The following table gives 10 nitrogen-doped crystals together with their substitution energy and distance to the site's neighbours, as obtained from PBE+D3(BJ) calculations run in VASP.

```
crystal   crystal structure                                                                defect  substitution energy (eV)  mean distance to neighbours (Å)
CrO3                   Ama2                                             N-doped, cell of 32 atoms                      4.22                            1.618
HgO                  P3_221  N-doped, −0.75% biaxial strain in the (0001) plane, cell of 24 atoms                      3.60                            2.078
GaInTeSe               P3m1                                             N-doped, cell of 32 atoms                      2.59                            2.145
Bi4Se3                 R-3m                                             N-doped, cell of 28 atoms                      2.46                            2.291
TaMoS4                P-6m2                                             N-doped, cell of 24 atoms                      2.10                            2.018
W2SeS3                 P3m1                                             N-doped, cell of 24 atoms                      1.69                            2.004
TaS2               P6_3/mmc                                             N-doped, cell of 24 atoms                      1.52                            2.031
NbMoS4                P-6m2                                             N-doped, cell of 24 atoms                      1.49                            2.011
Nb2Se3S                P3m1                                             N-doped, cell of 24 atoms                      1.41                            2.022
TiS2              CdI2 type   N-doped, +1.5% biaxial strain in the (0001) plane, cell of 27 atoms                      1.23                            1.925
```

The distance to the site's neighbours ranges from 1.618 Å for N-doped CrO3 up to 2.291 Å for N-doped Bi4Se3. We looked for a connection between distance to the site's neighbours and substitution energy in these data but found none that is clear. Averaged over the 4 crystals that contain selenium, the distance to the site's neighbours is 2.115 Å. For the remaining crystals the average is 1.947 Å.

Two conventions apply to the defects: they are neutral, and their energies are for atoms exchanged with the pure elements.